For 9 crystals that contain silicon, the elastic constant C44, elastic constant C13 and minimum optical phonon frequency were computed at the PET-MAD-S 1.6 level with UPET. The table gives the results.

| crystal | structure | C44 (GPa) | C13 (GPa) | min. optical phonon at Γ (cm⁻¹) |
|---|---|---|---|---|
| CuAgSi | P6_3/mmc | 2.49 | 91.07 | -111.88 |
| Si5Ge6Sn3 | R3m | 31.62 | 33.88 | 31.69 |
| InSiP | R3m | 31.68 | 35.69 | 49.62 |
| Si9Sn | R3m | 43.13 | 39.11 | 56.35 |
| Si2Ge | P-3m1 | 44.83 | 39.14 | 76.06 |
| TaWSiC | P3m1 | 188.43 | 183.86 | 134.69 |
| HfSiC2 | R3m | 31.80 | 92.21 | 145.33 |
| HfVSiN | R3m | 97.15 | 143.23 | 153.82 |
| TiSi4C5 | I-4m2 | 125.90 | 136.08 | 170.02 |

As the elastic constant C44 grows, the minimum optical phonon frequency tends to grow with it, though not in every case. An exception appears between Si2Ge (elastic constant C44 44.83 GPa, minimum optical phonon frequency 76.06 cm⁻¹) and HfSiC2 (elastic constant C44 31.80 GPa, minimum optical phonon frequency 145.33 cm⁻¹). The elastic constant C44 is higher for Si2Ge, but its minimum optical phonon frequency is lower. Another exception appears for TaWSiC and HfVSiN. The elastic constant C44 of TaWSiC is higher (188.43 GPa against 97.15 GPa), while its minimum optical phonon frequency of 134.69 cm⁻¹ is lower than the 153.82 cm⁻¹ of HfVSiN. The 3 crystals that contain carbon have a mean minimum optical phonon frequency of 150.01 cm⁻¹, the others one of 42.61 cm⁻¹. Si5Ge6Sn3 and HfSiC2 nearly match in elastic constant C44 (31.62 GPa and 31.80 GPa). In minimum optical phonon frequency they are clearly apart, with 31.69 cm⁻¹ for Si5Ge6Sn3 and 145.33 cm⁻¹ for HfSiC2.

Imaginary phonon frequencies appear in the table with a minus sign. A structure that has one is not stable in the form computed here.